The table lists Young's modulus, bulk modulus and formation energy for 15 crystals of three elements, calculated with PBEsol in the unnamed code. The column for mean atomic mass is taken from the formula, not from the calculations.

| crystal | structure | Young's modulus (GPa) | bulk modulus (GPa) | formation energy (eV/atom) | mean atomic mass (u) |
|---|---|---|---|---|---|
| Ta2SiGe | Pmm2 | 151.1 | 187.4 | -0.274 | 115.65 |
| RuOs3P8 | C2/m | 387.2 | 222.4 | -0.629 | 76.63 |
| Ti8Si5Ge3 | P2/m | 157.9 | 136.3 | -0.584 | 46.33 |
| TaNbAl6 | P4/nmm | 260.2 | 136.3 | -0.378 | 54.47 |
| LaScPb | I4/mmm | 58.6 | 57.5 | -0.521 | 130.36 |
| TaCrO4 | Pmn2_1 | 140.1 | 81.6 | -2.354 | 49.49 |
| ZrHf3N4 | Pm-3m | 414.0 | 281.8 | -1.887 | 85.34 |
| HfWSi | Ima2 | 288.8 | 209.4 | -0.476 | 130.14 |
| MgAu2P | Cmcm | 63.5 | 77.3 | -0.229 | 112.30 |
| Si3SnO8 | C2 | 41.3 | 11.4 | -2.466 | 27.58 |
| LaTaO4 | Cmc2_1 | 178.6 | 132.8 | -3.293 | 63.98 |
| InAlN2 | P4/mmm | 337.4 | 211.6 | -0.318 | 42.45 |
| Ga3AlN4 | P3m1 | 276.2 | 192.1 | -0.804 | 36.52 |
| LiAl2Rh | Heusler | 165.5 | 128.6 | -0.704 | 40.95 |
| WMo2O9 | Cmmm | 273.7 | 176.0 | -1.993 | 43.31 |

Crystals with a higher Young's modulus mostly have a higher bulk modulus as well. The tendency does not hold for LaTaO4 and Ta2SiGe. The Young's modulus of LaTaO4 is higher, at 178.6 GPa against 151.1 GPa, but its bulk modulus is lower: 132.8 GPa against 187.4 GPa. The 3 crystals that contain nitrogen have a mean Young's modulus of 342.5 GPa. The others average 180.5 GPa. The highest Young's modulus in the table belongs to ZrHf3N4, at 414.0 GPa. At the other end is Si3SnO8, with 41.3 GPa.